This screening covers 11 crystals of three elements. For each crystal, the Young's modulus and longitudinal speed of sound were computed at the PET-OMat-S level using UPET.

| crystal | structure | Young's modulus (GPa) | longitudinal speed of sound (km/s) |
|---|---|---|---|
| AgPd3Sn | R3m | 36 | 3.377 |
| Sr2Pd3Pt | R-3m | 92 | 3.799 |
| LaAlRu | Imma | 93 | 4.355 |
| Si8PbC | R3m | 71 | 5.460 |
| Mn2NiCu | R3m | 230 | 5.743 |
| TiVO4 | Pmc2_1 | 68 | 6.069 |
| ZrHfN2 | Fdd2 | 354 | 6.412 |
| Ca2CoO3 | Immm | 164 | 6.989 |
| Ti3SeS2 | P-6m2 | 223 | 7.032 |
| Mn2Cr2C | P4/mmm | 313 | 7.122 |
| VWN2 | P3m1 | 573 | 7.605 |

Of all crystals listed, VWN2 has the highest Young's modulus (573 GPa). AgPd3Sn has the lowest Young's modulus (36 GPa). There is a tendency for Young's modulus and longitudinal speed of sound to move in the same direction. Crystals with a higher Young's modulus mostly show a higher longitudinal speed of sound. LaAlRu and TiVO4 run against this trend. LaAlRu has the higher Young's modulus (93 GPa against 68 GPa). Yet its longitudinal speed of sound is lower, at 4.355 km/s against 6.069 km/s.